Point defects in crystals that contain niobium: change in volume per atom and distance to the site's neighbours

For 14 point defects in crystals that contain niobium, the table gives the change in volume per atom and distance to the site's neighbours as obtained from SevenNet-l3i5 calculations carried out with SevenNet 0.13.0.

| crystal | crystal structure | defect | change in volume (%) | mean distance to neighbours (Å) |
|---|---|---|---|---|
| Hf4Nb2CN5 | P3m1 | 25% Sn | 7.9 | 2.8252 |
| TaNbN2 | P-3m1 | 12.5% S | 4.4 | 2.3892 |
| TaNb4CN4 | P-6m2 | P-doped, cell of 40 atoms | 1.9 | 2.3941 |
| LiNbO3 | R3c | Sc-doped, cell of 40 atoms | 1.8 | 2.1413 |
| NbAl6W | Cmmm | Sn-doped, cell of 32 atoms | 1.6 | 2.8739 |
| NbAl6Mo | P4/mmm | Sn-doped, cell of 32 atoms | 1.5 | 2.8724 |
| NbAl3 | I4/mmm | Zr-doped, cell of 36 atoms | 1.0 | 2.8866 |
| TiNb4AlC2 | P-6m2 | Cd-doped, cell of 32 atoms | 0.8 | 3.0256 |
| Ti3NbO8 | Cmmm | 6.25% N | 0.7 | 1.9713 |
| Nb5Si3 | P6_3/mcm | As-doped, cell of 32 atoms | 0.7 | 2.8394 |
| NbCoPb | Imm2 | 25% Fe, +3% biaxial strain in the (110) plane | 0.0 | 2.6175 |
| NbO2 | I4_1/a | Ta-doped, cell of 24 atoms | -0.2 | 2.0389 |
| Nb2AsP | Cm | Ti-doped, cell of 24 atoms | -0.3 | 2.5720 |
| Ta5NbC3 | Cm | 5% V | -0.6 | 2.0871 |

Of the crystals listed, Cd-doped TiNb4AlC2 has the largest distance to the site's neighbours, 3.0256 Å, and Ti3NbO8 with 6.25% N the smallest, 1.9713 Å. Knowing the distance to the site's neighbours of a crystal in this table tells us little about its change in volume per atom. Although the distance to the site's neighbours is almost equal for Hf4Nb2CN5 with 25% Sn (2.8252 Å) and As-doped Nb5Si3 (2.8394 Å), the change in volume per atom differs markedly, 7.9 % against 0.7 %.